Results for point defects in crystals that contain oxygen: maximum gap near the Fermi level, distance to the site's neighbours and substitution energy

Listed below are 9 point defects in crystals that contain oxygen together with their maximum gap near the Fermi level, distance to the site's neighbours and substitution energy. These quantities were computed with PBEsol, and the calculations were run in the unnamed plane-wave code.

| crystal | crystal structure | defect | max. gap near the Fermi level (eV) | mean distance to neighbours (Å) | substitution energy (eV) |
|---|---|---|---|---|---|
| LaNbO4 | I4_1/a | Ge-doped, cell of 48 atoms | 4.025 | 1.791 | 5.8 |
| LiNbO3 | R3c | Ir-doped, cell of 40 atoms | 1.375 | 1.956 | 7.9 |
| NbAlO4 | Pbcn | Zn-doped, cell of 48 atoms | 2.775 | 2.031 | 6.0 |
| LuVO4 | I4_1/amd | S-doped, cell of 36 atoms | 2.172 | 2.046 | 3.9 |
| AlAgO2 | P6_3/mmc | Pb-doped, cell of 32 atoms | 0.513 | 2.290 | 0.3 |
| Ta2O5 | Cmmm | S-doped, cell of 42 atoms | 1.664 | 2.399 | 4.0 |
| KNbO3 | P4mm | Se-doped, cell of 40 atoms | 0.684 | 2.412 | 5.3 |
| ScTaPb2O6 | Pmm2 | Bi-doped, cell of 40 atoms | 2.395 | 2.497 | 1.4 |
| BaZnSO | Cmcm | Sr-doped, cell of 32 atoms | 2.180 | 2.702 | 0.1 |

The maximum gap near the Fermi level ranges from 0.513 eV for Pb-doped AlAgO2 to 4.025 eV for Ge-doped LaNbO4. The values given here reveal no systematic dependence of the distance to the site's neighbours on the maximum gap near the Fermi level. Although the maximum gap near the Fermi level of S-doped LuVO4 (2.172 eV) is close to that of Sr-doped BaZnSO (2.180 eV), the two crystals differ markedly in distance to the site's neighbours: 2.046 Å against 2.702 Å. Energies are given for neutral defects, with the pure elements serving as the reference for atoms added or removed.